**Calculated density, mean nearest-neighbour distance and effective hole mass of crystals that contain mercury**

The density, mean nearest-neighbour distance and effective hole mass given here for 13 crystals that contain mercury are results of PBEsol calculations run in SIESTA 5.4.2. These results do not establish that every crystal listed can be synthesised. Some of the crystals are known only from calculations.

```json
[
  {"crystal": "Ga2HgSe4 (I-4)", "density (g/cm³)": 6.2, "mean nearest-neighbour distance (Å)": 2.4721, "hole mass (mₑ)": 0.208},
  {"crystal": "Zn2CdHgTe4 (Cm)", "density (g/cm³)": 6.3, "mean nearest-neighbour distance (Å)": 2.6948, "hole mass (mₑ)": 0.111},
  {"crystal": "Zn2Cd2HgSe3S2 (Cm)", "density (g/cm³)": 5.7, "mean nearest-neighbour distance (Å)": 2.4758, "hole mass (mₑ)": 0.176},
  {"crystal": "ZnHgS2 (P6_3mc)", "density (g/cm³)": 6.1, "mean nearest-neighbour distance (Å)": 2.3951, "hole mass (mₑ)": 0.213},
  {"crystal": "MgZn2HgSe2S2 (Ima2)", "density (g/cm³)": 5.1, "mean nearest-neighbour distance (Å)": 2.4216, "hole mass (mₑ)": 0.292},
  {"crystal": "Ga2HgS4 (Aem2)", "density (g/cm³)": 5.1, "mean nearest-neighbour distance (Å)": 2.3172, "hole mass (mₑ)": 0.822},
  {"crystal": "AlGaHgTe4 (I-4)", "density (g/cm³)": 6.2, "mean nearest-neighbour distance (Å)": 2.6654, "hole mass (mₑ)": 0.204},
  {"crystal": "Zn2Hg2SnS5 (Imm2)", "density (g/cm³)": 5.7, "mean nearest-neighbour distance (Å)": 2.4361, "hole mass (mₑ)": 1.337},
  {"crystal": "LiGaHg2Te4 (I-4)", "density (g/cm³)": 6.6, "mean nearest-neighbour distance (Å)": 2.6851, "hole mass (mₑ)": 0.169},
  {"crystal": "MgCd2HgS4 (P1)", "density (g/cm³)": 5.0, "mean nearest-neighbour distance (Å)": 2.4828, "hole mass (mₑ)": 0.432},
  {"crystal": "MgHgTeSe (R3m)", "density (g/cm³)": 5.8, "mean nearest-neighbour distance (Å)": 2.6885, "hole mass (mₑ)": 0.112},
  {"crystal": "Mg5ZnHg2Se4S4 (Imm2)", "density (g/cm³)": 4.3, "mean nearest-neighbour distance (Å)": 2.4763, "hole mass (mₑ)": 0.435},
  {"crystal": "Ga2HgS4 (Ama2)", "density (g/cm³)": 5.0, "mean nearest-neighbour distance (Å)": 2.3211, "hole mass (mₑ)": 0.379}
]
```

- Zn2Hg2SnS5 has the largest effective hole mass in the set, 1.337 mₑ, while Zn2CdHgTe4 has the smallest effective hole mass, 0.111 mₑ.
- Crystals with a higher density tend to have a smaller effective hole mass.
- Zn2Hg2SnS5 has a higher density than Ga2HgS4 (Ama2), 5.7 g/cm³ against 5.0 g/cm³. Its effective hole mass is nevertheless larger, 1.337 mₑ against 0.379 mₑ.
- The 8 crystals that contain sulfur have a mean effective hole mass of 0.511 mₑ. The others have a mean effective hole mass of 0.161 mₑ.